The table below lists change in volume per atom and distance to the site's neighbours for 12 point defects in crystals that contain aluminium, all calculated with LDA in GPAW 26.7.0.

```
crystal    crystal structure                                                                defect  change in volume (%)  mean distance to neighbours (Å)
AlBO3                   R-3c                                                               16.7% P                17.970                            1.819
CsAlO2                 Fd-3m                                             F-doped, cell of 32 atoms                 1.438                            1.864
AlN              zinc blende                                                              12.5% Co                 0.365                            1.916
Al4AsP3                 Amm2    C-doped, −1.2% biaxial strain in the (001) plane, cell of 32 atoms                -2.800                            1.974
Al4C3                   R-3m  Si-doped, −1.5% biaxial strain in the (0001) plane, cell of 28 atoms                 3.422                            2.198
Al2InN3                 P3m1                                            Cd-doped, cell of 36 atoms                 1.451                            2.204
Al3BN4                 P-43m                                            Hg-doped, cell of 32 atoms                 5.962                            2.210
AlNi               CsCl type                                                                25% Cr                 2.232                            2.473
AlInCu2O4               P2/m                                                              6.25% As                 2.805                            2.488
AlGa4Sb5                 R3m                                            Sn-doped, cell of 30 atoms                -0.088                            2.589
AlAs                wurtzite                                                              12.5% Pb                 4.586                            2.710
Al2GaSb3                P3m1                                                                25% Hg                 1.649                            2.743
```

Between AlBO3 with 16.7% P, at 1.819 Å, and Al2GaSb3 with 25% Hg, at 2.743 Å, lie all other distances to the site's neighbours of the table. Across these crystals, distances to the site's neighbours and changes in volume per atom vary without evident connection.